This table holds transverse speed of sound and mean nearest-neighbour distance for 9 crystals that contain potassium, all calculated in UPET at the PET-OMAD-S level.

```
crystal             transverse speed of sound (km/s)  mean nearest-neighbour distance (Å)
K2Li2TeS (Imma)                                 2.25                                2.819
K2O (antifluorite)                              2.25                                2.742
K2TaNbO6 (Fm-3m)                                4.43                                2.158
K3As (P6_3/mmc)                                 1.73                                3.338
K2TaSbO6 (Fm-3m)                                4.28                                2.151
CsK3I2Cl2 (I4/mmm)                              1.49                                3.374
KZnSb (P6_3/mmc)                                2.19                                2.957
CsKBr2 (P4/mmm)                                 1.38                                3.466
K3NaI4 (Pm-3m)                                  1.36                                3.439
```

Of all entries, CsKBr2 shows the largest mean nearest-neighbour distance (3.466 Å) and K2TaSbO6 the smallest (2.151 Å). In most pairs of crystals, the one with the larger mean nearest-neighbour distance has the lower transverse speed of sound. K2TaNbO6 and K2TaSbO6 break the pattern. Mean nearest-neighbour distance: 2.158 Å for K2TaNbO6, 2.151 Å for K2TaSbO6. Transverse speed of sound: 4.43 km/s for K2TaNbO6, 4.28 km/s for K2TaSbO6, so the transverse speed of sound of K2TaNbO6 is higher.